Calculated energy above the bulk, layer spacing and mean nearest-neighbour distance for sheets that contain selenium

Below are energy above the bulk, layer spacing and mean nearest-neighbour distance for 8 sheets that contain selenium. The values come from CHGNet 0.3.0+D3(BJ) calculations run in the chgnet package.

```
crystal	form	energy above the bulk (J/m²)	layer spacing (Å)	mean nearest-neighbour distance (Å)
SiSeS	2 layers	0.405	5.9657	2.352
SnSe2	2 layers	0.404	5.9982	2.726
HfSe2	2 layers	0.458	6.1517	2.662
MoSeS	4 layers	0.538	6.1525	2.451
MoSe2	4 layers	0.550	6.3523	2.533
WMoSe4	2 layers	0.538	6.4109	2.533
Al2SeS	3 layers	0.600	7.8421	2.378
BiSbSe3	2 layers	0.472	9.1607	2.797
```

9.1607 Å for BiSbSe3 is the largest layer spacing listed. The smallest is 5.9657 Å, for SiSeS. Crystals with a higher energy above the bulk mostly have a larger layer spacing as well. The tendency does not always hold. For MoSe2, the energy above the bulk is higher than for BiSbSe3 (0.550 J/m² against 0.472 J/m²), and still its layer spacing is smaller (6.3523 Å against 9.1607 Å).